## Crystals of space group Amm2: calculated effective hole mass and band gap

The effective hole mass and band gap in this table belong to 12 crystals of space group Amm2 and result from calculations with mBJ in VASP 6.6.1. Before these calculations, another method, r2SCAN, relaxed the structures.

```
crystal      hole mass (mₑ)  band gap (eV)
Sc6AlIn3N10            0.61           1.27
ScTaPb2O6              0.72           3.74
Sc6Al3InN10            0.54           1.21
BaCaSn2O6              1.68           2.61
NbAlPb2O6              0.60           1.92
Sc3Al2InN6             0.53           2.56
SrCaHf2O6              1.57           5.34
KScHf2O6               2.06           4.68
SrTi3Pb2O9             0.85           2.58
Sr2TiPbO6              0.70           1.55
LuHfAlO5               2.87           5.30
CaZn3O4                1.28           3.11
```

- You can see a tendency for the band gap to be larger where the effective hole mass is larger.
- Sc6AlIn3N10 does not fit this tendency: its effective hole mass is larger than that of Sc3Al2InN6 (0.61 mₑ against 0.53 mₑ), yet its band gap is smaller, 1.27 eV against 2.56 eV.
- Another exception appears for BaCaSn2O6 and ScTaPb2O6. The effective hole mass of BaCaSn2O6 is larger than that of ScTaPb2O6, at 1.68 mₑ versus 0.72 mₑ, but BaCaSn2O6 has a smaller band gap: 2.61 eV compared with 3.74 eV.
- The effective hole mass is largest for LuHfAlO5, at 2.87 mₑ, and smallest for Sc3Al2InN6, at 0.53 mₑ.
- If you average the effective hole mass over the 3 crystals that contain hafnium, you get 2.17 mₑ. For the remaining crystals you get 0.83 mₑ.